# Data for crystals of space group P3m1: mean nearest-neighbour distance and density

This table holds calculated mean nearest-neighbour distance and density for 12 crystals of space group P3m1. I ran the calculations in VASP 6.6.1 at the PBE level. I did not calculate the mean atomic mass. It follows directly from the formula of each crystal.

```
crystal,mean nearest-neighbour distance (Å),density (g/cm³),mean atomic mass (u)
Na2Li2TeSe3,2.747,3.6,53.05
Al8Sb3P2N3,2.252,3.8,42.82
AlGa3As2N2,2.097,5.0,51.75
Zn2SnO3,2.052,5.7,49.58
SrSnO3,2.220,5.9,50.87
Zn2Cd3SnO6,2.127,6.0,56.89
La2YTiO6,2.276,6.0,51.06
HgZnTe2,2.752,6.5,130.29
HgSnPN,2.259,6.9,91.07
TaGaC2,2.035,8.2,68.67
ZrHf3Nb2N6,2.235,10.8,74.71
Hf3TaFe8,2.573,11.6,96.93
```

No crystal here has a density above that of Hf3TaFe8 (11.6 g/cm³) or below that of Na2Li2TeSe3 (3.6 g/cm³). I find that a higher mean atomic mass usually goes with a higher density here. One deviation concerns Na2Li2TeSe3 and Zn2SnO3: with 53.05 u against 49.58 u, Na2Li2TeSe3 has the higher mean atomic mass, yet its density, 3.6 g/cm³, is lower than the 5.7 g/cm³ of Zn2SnO3. Na2Li2TeSe3 is less dense than Zn2SnO3 even though its atoms are heavier. The reason is that they take up more room, with a volume per atom of 24.4 Å³ against 14.5 Å³.

I cannot tell from these calculations whether every crystal listed here can be made. Some are known only on paper.